Density and volume per atom for crystals that contain silicon

Listed: density and volume per atom of 8 crystals that contain silicon. All values were calculated with PET-OMAD-S in UPET.

| crystal | structure | density (g/cm³) | volume per atom (Å³) |
|---|---|---|---|
| VSi | Cmmm | 5.2 | 12.585 |
| Si3Ge6SnPb2 | Cm | 5.7 | 25.468 |
| Cu2SiS3 | Cmc2_1 | 4.1 | 17.046 |
| Si2GeSnO8 | Cmmm | 5.6 | 9.270 |
| ZrTaSi | Fmmm | 9.7 | 17.131 |
| MoSiC2 | P3m1 | 5.4 | 11.434 |
| Si2SnPbO8 | Cmmm | 6.8 | 10.370 |
| Si7Sn | Pmm2 | 3.0 | 21.519 |

The highest density in the table is found for ZrTaSi (9.7 g/cm³), the lowest for Si7Sn (3.0 g/cm³). No tendency linking the volume per atom to the density can be made out from these values. The mean atomic mass in u, divided by the volume per atom in Å³ and multiplied by 1.6605, gives the density in g/cm³. A clear difference in the volume per atom (25.468 Å³ against 9.270 Å³) is found between Si3Ge6SnPb2 and Si2GeSnO8, despite almost equal densities (5.7 g/cm³ against 5.6 g/cm³).